The table lists the formation energy and shear modulus of 9 crystals that contain aluminium, calculated with PBE in VASP.

| crystal | formation energy (eV/atom) | shear modulus (GPa) |
|---|---|---|
| LiMgAl (half-Heusler) | 0.22 | 6 |
| Al2Ga2InSb5 (Imm2) | −0.15 | 27 |
| Al4Sb3P (P-43m) | −0.23 | 32 |
| Al2Au (antifluorite) | −0.44 | 38 |
| Al3As2P (Cm) | −0.53 | 42 |
| Sc4AlInN6 (C2/m) | −1.35 | 127 |
| TiAl2PbO6 (P4/mmm) | −2.19 | 108 |
| Cs2Al2SO3 (R-3m) | −2.21 | 35 |
| LaYScAlO6 (R3) | −3.39 | 83 |

As a rule, the formation energy is lower where the shear modulus is higher, with some exceptions. Compared with Cs2Al2SO3, Al3As2P has the higher shear modulus (42 GPa against 35 GPa) and still the higher formation energy (−0.53 eV/atom against −2.21 eV/atom).